# The work function and density of states near the Fermi level of films that contain titanium

We calculated the work function and density of states near the Fermi level of 6 films that contain titanium using PBEsol as implemented in GPAW with local orbitals. The table below collects the values. Before these calculations, the crystal structures had been relaxed with PBE.

| crystal | crystal structure | film | work function (eV) | DOS within 0.2 eV of the Fermi level (states/eV per atom) |
|---|---|---|---|---|
| Ti2O3(0001) | R-3c | 7.0 Å | 3.02 | 1.243 |
| HfTiSi2(100) | – | 7 Å, Ti at the surface | 3.84 | 0.601 |
| Hf2TiNbSi4(100) | – | 7 Å, Nb at the surface | 4.02 | 0.664 |
| ZrTiGe2(010) | Amm2 | 3.9 Å | 4.03 | 1.228 |
| Ti2AlGa(110) | P4/mmm | 4.0 Å | 4.04 | 2.130 |
| Hf2TiVSi4(100) | – | 7 Å, V at the surface | 4.07 | 0.655 |

Among these crystals, Hf2TiVSi4(100) had the largest work function, at 4.07 eV, and Ti2O3(0001) the smallest, at 3.02 eV. The densities of states near the Fermi level did not follow the work functions in any evident way. Ti2AlGa(110) and Hf2TiVSi4(100) matched closely in work function, with 4.04 eV and 4.07 eV, while their densities of states near the Fermi level of 2.130 states/eV per atom and 0.655 states/eV per atom were clearly apart.